This table holds calculated mean nearest-neighbour distance, density and formation energy for 19 crystals that contain zirconium. The calculations used rev-vdW-DF2 as implemented in VASP 6.6.1. Mean atomic mass is taken from the formula, not from the calculations.

```
crystal      structure  mean nearest-neighbour distance (Å)  density (g/cm³)  formation energy (eV/atom)  mean atomic mass (u)
ZrN          NiAs type                                2.291             7.28                     -1.9187                  52.6
ZrZnGe2O5         P3m1                                2.035             4.65                     -1.8534                  42.4
ZrSeS             P3m1                                2.608             4.71                     -1.5403                  67.4
ZrHfTaS6            Cm                                2.502             5.65                     -1.5151                  71.4
Zr2TeSeS2           Pm                                2.637             4.95                     -1.4063                  75.5
Zr3SnS8             Cm                                2.566             3.92                     -1.3736                  54.1
ZrPbSeS2            Pm                                2.634             5.71                     -1.1084                  88.3
ZrHf2Te4SeS         Cm                                2.714             6.98                     -1.0600                 118.8
Zr4Te5SeS2          Pm                                2.722             5.65                     -1.0240                  95.5
ZrHfSnSe6         P3m1                                2.703             6.24                     -1.0151                  95.8
ZrSn2Se3S3          Cm                                2.616             4.92                     -0.7484                  73.5
Zr2Sn3Se10        C2/m                                2.696             5.63                     -0.7293                  88.6
ZrWMo2Se8         Pmm2                                2.567             7.09                     -0.7216                  91.6
Zr3VC4           Pm-3m                                2.292             6.43                     -0.7186                  46.6
ZrMoTe3Se         P3m1                                2.752             6.80                     -0.6078                 108.2
ZrMoTe4          P-6m2                                2.823             7.01                     -0.4721                 116.3
ZrW3Te4Se4        P3m1                                2.668             8.52                     -0.4165                 122.4
ZrPbSeC            R3m                                2.432             6.94                     -0.0113                  97.4
Zr2V3W4Mo         Cmm2                                2.619            12.13                      0.0405                 116.7
```

ZrN sits at the bottom in formation energy with -1.9187 eV/atom. Zr2V3W4Mo sits at the top with 0.0405 eV/atom. In most cases, the mean atomic mass is higher where the formation energy is higher. Compare Zr3VC4 and ZrPbSeS2: formation energy -0.7186 eV/atom against -1.1084 eV/atom, mean atomic mass 46.6 u against 88.3 u. Despite the higher formation energy, Zr3VC4 has the lower mean atomic mass. Zr2Sn3Se10 (-0.7293 eV/atom) and Zr3VC4 (-0.7186 eV/atom) match in formation energy. Their mean atomic mass differs: 88.6 u for Zr2Sn3Se10, 46.6 u for Zr3VC4.